**Maximum shift of a host atom and outward shift of the neighbours for a set of selenium vacancies**

Listed here are maximum shift of a host atom and outward shift of the neighbours for 7 selenium vacancies. They were obtained from calculations with MACE at the MACE-MPA-0+D3(BJ) level.

| crystal | crystal structure | defect | max. shift of a host atom (Å) | mean outward shift of neighbours (Å) |
|---|---|---|---|---|
| Cd3SeS2 | P3m1 | Se vacancy, cell of 23 atoms | 0.613 | −0.35 |
| In8Se5S3 | Pm | Se vacancy (site 1 of 5), cell of 31 atoms | 0.359 | −0.33 |
| In4TeSeS2 | P3m1 | Se vacancy, cell of 31 atoms | 0.346 | −0.33 |
| W3MoSe8 | Pmm2 | Se vacancy (site 3 of 4), cell of 23 atoms | 0.274 | −0.18 |
| Sc2TeSe2 | R3m | Se vacancy (3-fold site), −1% biaxial strain in the (0001) plane, cell of 34 atoms | 0.262 | 0.26 |
| GeSb2Te2Se2 | – | Se vacancy (6-fold site), sheet, cell of 27 atoms | 0.232 | −0.16 |
| Bi4Se3 | R-3m | Se vacancy (6-fold site), cell of 27 atoms | 0.216 | −0.20 |

There is a tendency for the maximum shift of a host atom to be smaller in crystals whose outward shift of the neighbours is larger, with some exceptions. A counterexample is the Se vacancy in Sc2TeSe2 against the Se vacancy in Bi4Se3: its outward shift of the neighbours is larger (0.26 Å against −0.20 Å), but its maximum shift of a host atom of 0.262 Å is larger than the 0.216 Å of the Se vacancy in Bi4Se3. In this table the outward shift of the neighbours is largest for the Se vacancy in Sc2TeSe2 and smallest for the Se vacancy in Cd3SeS2, with values of 0.26 Å and −0.35 Å.